Properties of crystals of space group Cmmm: longitudinal speed of sound, mean nearest-neighbour distance, shear modulus and transverse speed of sound

The following entries cover 11 crystals of space group Cmmm. Their longitudinal speed of sound, mean nearest-neighbour distance, shear modulus and transverse speed of sound are calculated values, obtained with PBEsol in VASP 6.6.1.

| crystal | longitudinal speed of sound (km/s) | mean nearest-neighbour distance (Å) | shear modulus (GPa) | transverse speed of sound (km/s) |
|---|---|---|---|---|
| Co2WMo | 6.021 | 2.61 | 134.08 | 3.2 |
| YSc2GaN4 | 7.949 | 2.22 | 112.77 | 4.5 |
| Sc3InN4 | 8.388 | 2.23 | 136.61 | 5.0 |
| ZrTi2SiO8 | 9.152 | 1.88 | 118.37 | 5.1 |
| Mg7ZnSe8 | 5.262 | 2.69 | 43.13 | 3.1 |
| Li6IBrCl4 | 4.345 | 2.50 | 18.49 | 2.5 |
| WSi | 5.329 | 2.54 | 85.17 | 2.6 |
| SrCaZr2O6 | 7.494 | 2.17 | 93.95 | 4.3 |
| ZrTi2N | 6.912 | 2.10 | 91.58 | 4.0 |
| TiSiO4 | 10.360 | 1.83 | 149.65 | 5.9 |
| ScZrCo4Si4 | 7.338 | 2.35 | 106.69 | 4.2 |

Of the crystals listed, Mg7ZnSe8 has the largest mean nearest-neighbour distance, at 2.69 Å, and TiSiO4 the smallest, at 1.83 Å. The mean nearest-neighbour distance and the longitudinal speed of sound broadly move in opposite directions: where the former is larger, the latter is usually lower. One exception is Sc3InN4: its mean nearest-neighbour distance of 2.23 Å is larger than the 2.10 Å of ZrTi2N, but its longitudinal speed of sound, 8.388 km/s, is higher than that of ZrTi2N, 6.912 km/s.